**Single layers, calculated electron affinity, mean nearest-neighbour distance and band gap**

For 14 single layers, the table lists electron affinity, mean nearest-neighbour distance and band gap as calculated at the rSCAN level in VASP 6.6.1.

| crystal | electron affinity (eV) | mean nearest-neighbour distance (Å) | band gap (eV) |
|---|---|---|---|
| BiSb3Te3Se3 | 4.679 | 2.89 | 0.716 |
| MnBiSbTe4 | 4.063 | 2.98 | 0.866 |
| WTe2 | 3.788 | 2.73 | 1.117 |
| AlSb | 4.010 | 2.55 | 1.210 |
| GaTe | 3.784 | 2.55 | 1.761 |
| InTe | 3.882 | 2.83 | 1.804 |
| InSe | 4.357 | 2.65 | 1.898 |
| InS | 3.701 | 2.53 | 2.309 |
| CuI | 2.384 | 2.65 | 2.593 |
| Al3BN4 | 2.172 | 1.61 | 3.468 |
| Mg2Br3Cl | 2.854 | 2.59 | 4.244 |
| MgBr2 | 2.867 | 2.61 | 4.303 |
| AlB3N4 | 1.267 | 1.49 | 4.594 |
| BN | 0.873 | 1.44 | 5.214 |

I see a general tendency for mean nearest-neighbour distance and electron affinity to increase together. CuI goes against this. Its mean nearest-neighbour distance is larger than that of AlSb (2.65 Å against 2.55 Å), yet its electron affinity is smaller (2.384 eV against 4.010 eV). There is a further exception in my results. For InTe I obtain a mean nearest-neighbour distance of 2.83 Å and an electron affinity of 3.882 eV, whereas for InSe the values are 2.65 Å and 4.357 eV. So InTe has the larger mean nearest-neighbour distance, yet its electron affinity is smaller than that of InSe. Of all entries, MnBiSbTe4 shows the largest mean nearest-neighbour distance (2.98 Å) and BN the smallest (1.44 Å).